Calculated values, MACE-MPA-0 in MACE 0.3.16: bulk modulus, shear modulus and transverse speed of sound for 13 crystals of three elements, one row per crystal. Unlike the other columns, the mean atomic mass is not computed but read off the formula.

```
crystal            bulk modulus (GPa)  shear modulus (GPa)  mean atomic mass (u)  transverse speed of sound (km/s)
Cu2GeTe3 (Cm)                      42                 13.6                 97.09                             1.538
Ga2TeS (P4/mmm)                    55                 25.9                 74.78                             2.184
In4As3N (P-43m)                    60                 18.1                 87.26                             1.783
NiCu4Sn (C2)                      126                 39.7                 71.93                             2.106
LuNbO4 (P2/c)                     148                 61.4                 55.31                             2.841
TiAl2Ni (Heusler)                 150                 58.6                 40.13                             3.478
IrMoO5 (Amm2)                     151                 49.4                 52.60                             2.775
AlCo2Cu (C2/c)                    157                 58.8                 52.10                             2.813
ZrNbSi2 (Pm)                      170                 97.8                 60.08                             4.017
Co2NiRu (P-6m2)                   214                108.8                 69.41                             3.341
TiMoN2 (R-3m)                     278                114.0                 42.96                             3.980
CoNiW2 (Pmmm)                     295                104.8                121.33                             2.624
HfNb3N4 (Pm-3m)                   311                 71.0                 64.15                             2.734
```

I get the lowest shear modulus for Cu2GeTe3 (13.6 GPa) and the highest shear modulus for TiMoN2 (114.0 GPa). Crystals with a higher shear modulus mostly have a higher bulk modulus as well, though not in every case. One exception is Co2NiRu: its shear modulus is higher than that of HfNb3N4 (108.8 GPa against 71.0 GPa), yet its bulk modulus is lower (214 GPa against 311 GPa). Taking only the 3 crystals that contain cobalt, I get a mean shear modulus of 90.8 GPa. The others give 55.0 GPa.